# Table of effective electron mass and band gap for crystals of space group R3m

For 8 crystals of space group R3m, the effective electron mass and band gap were calculated with vdW-DF-C09 in SIESTA and are given below. The structures used here come from an earlier relaxation with PBEsol. The mean atomic mass is not a result of the calculations. It follows from the formula.

| crystal | electron mass (mₑ) | band gap (eV) | mean atomic mass (u) |
|---|---|---|---|
| SiC | 0.511 | 1.806 | 20.0 |
| MgZn4Se4S | 0.127 | 1.627 | 63.4 |
| ScInN2 | 0.204 | 1.375 | 46.9 |
| Y2ScInN4 | 0.361 | 0.777 | 49.2 |
| Zn5Te4S | 0.125 | 0.682 | 86.9 |
| Pb5Te2Se2S | 0.124 | 0.481 | 148.1 |
| Zn2CdHgTe4 | 0.041 | 0.388 | 119.3 |
| MgCdGe2O4 | 0.543 | 0.384 | 43.2 |

MgCdGe2O4 has the largest effective electron mass in the table (0.543 mₑ), and Zn2CdHgTe4 has the smallest effective electron mass (0.041 mₑ). A larger effective electron mass mostly goes with a lower mean atomic mass. Compare Y2ScInN4 and ScInN2: effective electron mass 0.361 mₑ and 0.204 mₑ, mean atomic mass 49.2 u and 46.9 u. Despite the larger effective electron mass, Y2ScInN4 has the higher mean atomic mass.